## Data set of crystals of space group I4/mcm: formation energy, elastic constant C12 and lattice parameter a

For 6 crystals of space group I4/mcm we calculated the formation energy, elastic constant C12 and lattice parameter a with PBEsol, using SIESTA, and collected the results in the table below. Keep in mind that the mean atomic mass is fixed by the formula alone and is not a calculated result.

```
crystal  mean atomic mass (u)  formation energy (eV/atom)  C12 (GPa)  a (Å)
Ba2Mg                   99.66                     -0.0300       15.1  8.789
InRuSn4                115.12                     -0.0596       44.7  6.955
Al2Cu                   39.17                     -0.1576       82.2  6.022
GaInTe2                109.94                     -0.2964       10.4  8.252
NaGaSe2                 62.66                     -0.8849       30.5  7.512
NaGaS2                  39.21                     -1.0737       30.0  7.153
```

Of the crystals listed, Al2Cu has the highest elastic constant C12 (82.2 GPa) and GaInTe2 the lowest (10.4 GPa). Across the table, a larger lattice parameter a tends to go with a lower elastic constant C12. Ba2Mg and GaInTe2 go against this tendency. Ba2Mg has the larger lattice parameter a of the two (8.789 Å against 8.252 Å), yet its elastic constant C12 (15.1 GPa) is higher than that of GaInTe2 (10.4 GPa). Averaging the elastic constant C12 over the 3 crystals that contain gallium gives 23.6 GPa. The same average over the other crystals gives 47.3 GPa.